## Calculated defect formation energy and maximum shift of a host atom of point defects in crystals that contain sulfur

Using VASP 6.6.1 at the PBEsol level, we calculated the defect formation energy and maximum shift of a host atom of 10 point defects in crystals that contain sulfur. The table summarizes the results.

```
crystal     crystal structure                                                      defect  defect formation energy (eV)  max. shift of a host atom (Å)
Cd6TeSe3S2                 Pm            S-on-Se antisite (site 3 of 3), cell of 24 atoms                          -0.1                            0.1
Tl8Te3SeS4               Cmm2            Se-on-S antisite (site 1 of 3), cell of 32 atoms                          -0.1                            0.1
ZnHg2Te2S                Imm2                          Te-on-S antisite, cell of 30 atoms                           0.2                            0.3
AgBiS2                   R-3m                                Bi vacancy, cell of 27 atoms                           1.7                            0.3
Tl3SbS3                   R3m                          S-on-Sb antisite, cell of 28 atoms                           1.8                            0.1
Hg6Te5S                  P3m1            S-on-Hg antisite (site 1 of 6), cell of 36 atoms                           2.0                            0.6
Sn3Se4S2                    –  Sn vacancy (next to 1 S and 5 Se), sheet, cell of 26 atoms                           2.4                            2.3
CdS               zinc blende                                 S vacancy, cell of 31 atoms                           2.8                            0.4
Bi2SO2                 I4/mmm                          S-on-Bi antisite, cell of 25 atoms                           2.9                            0.6
Mg3CdTeS3                P3m1         S vacancy (next to 3 Cd and 1 Mg), cell of 31 atoms                           3.2                            0.9
```

A larger maximum shift of a host atom mostly goes with a higher defect formation energy. Compared with the S-on-Sb antisite in Tl3SbS3, the Te-on-S antisite in ZnHg2Te2S has a larger maximum shift of a host atom, 0.3 Å against 0.1 Å, and nevertheless a lower defect formation energy, 0.2 eV against 1.8 eV. A mean defect formation energy of 0.7 eV is found for the 3 crystals that contain selenium, against 2.1 eV for all others.

Only neutral defects are treated, with energies computed for exchange of atoms with the pure elements.